**Calculated band gaps of crystals that contain gallium**

The table below lists the band gaps of 10 crystals that contain gallium, calculated with vdW-DF in SIESTA. The structures used here are those obtained from a relaxation with PBE+D3(BJ). The mean atomic mass is not a product of the calculations. It is fixed by the chemical formula.

| crystal | structure | band gap (eV) | mean atomic mass (u) |
|---|---|---|---|
| GaInS2 | R3m | 1.08 | 62 |
| Ga2SeS | P-3m1 | 1.33 | 63 |
| Ga4Se3S | P3m1 | 1.03 | 68 |
| Ga8Se7S | Cm | 0.98 | 71 |
| Ga3InSe3S | P3m1 | 0.82 | 74 |
| Ga2In2Se3S | P3m1 | 0.66 | 80 |
| Ga3InTe2Se2 | P3m1 | 0.42 | 92 |
| GaInTe2 | P-6m2 | 0.23 | 110 |
| GaHgTe2 | P-6m2 | 0.00 | 131 |
| GaTlTe2 | P-6m2 | 0.00 | 132 |

The mean band gap is 0.98 eV among the 6 crystals that contain sulfur and 0.16 eV among those that do not. Crystals with a higher mean atomic mass tend to have a smaller band gap. Comparing Ga2SeS with GaInS2 gives a counterexample. The mean atomic mass is higher for Ga2SeS (63 u against 62 u), while the band gap is larger (1.33 eV against 1.08 eV).

Not all of the crystals considered need be obtainable in practice. Calculations of this kind do not decide the matter, and some exist only on paper.